Each row gives formation energy, density and lattice parameter a for one of 7 crystals of space group P2_13 that contain tin. The values come from PBEsol calculations in VASP 6.6.1.

| crystal | formation energy (eV/atom) | density (g/cm³) | a (Å) |
|---|---|---|---|
| RhSn | -0.5020 | 10.90 | 5.13 |
| SnSO | -0.8890 | 5.89 | 5.73 |
| HfSn | -0.3563 | 11.29 | 5.59 |
| PtSnS | -0.6409 | 10.07 | 6.11 |
| MnSn | 0.1198 | 8.79 | 5.08 |
| MoSn | 0.1748 | 9.81 | 5.26 |
| BaPtSn | -0.8472 | 8.45 | 7.08 |

The largest lattice parameter a is found for BaPtSn, with 7.08 Å. The smallest is found for MnSn, with 5.08 Å. A higher formation energy tends to go with a smaller lattice parameter a. This is a tendency, not a strict rule. Compare HfSn with RhSn. The formation energy is -0.3563 eV/atom for HfSn and -0.5020 eV/atom for RhSn. The lattice parameter a is 5.59 Å for HfSn and 5.13 Å for RhSn, so HfSn has the larger lattice parameter a despite its higher formation energy.